For 7 crystals that contain strontium, band gap, formation energy and volume per atom were calculated with HSE06 using the unnamed code. The results are given below.

| crystal | structure | band gap (eV) | formation energy (eV/atom) | volume per atom (Å³) |
|---|---|---|---|---|
| SrGa2Au3 | P6/mmm | 0.0 | -0.475 | 20.8 |
| SrPdAs | P6_3/mmc | 0.0 | -1.102 | 23.7 |
| SrCu2O3 | Cmmm | 0.0 | -1.247 | 13.3 |
| SrCu2O2 | I4_1/amd | 3.2 | -1.444 | 14.8 |
| Ba3SrO8 | Immm | 3.9 | -1.897 | 16.0 |
| Sr2CuO3 | Immm | 0.0 | -2.060 | 14.5 |
| Sr2TiPtO6 | I4/m | 2.6 | -2.423 | 12.0 |

Crystals with a larger volume per atom tend to have a higher formation energy as well. The tendency does not hold for Ba3SrO8 compared with SrCu2O3. With volume per atom values of 16.0 Å³ and 13.3 Å³, their formation energies are -1.897 eV/atom and -1.247 eV/atom, so the formation energy of Ba3SrO8 is lower. The highest formation energy in the table belongs to SrGa2Au3 (-0.475 eV/atom), the lowest to Sr2TiPtO6 (-2.423 eV/atom).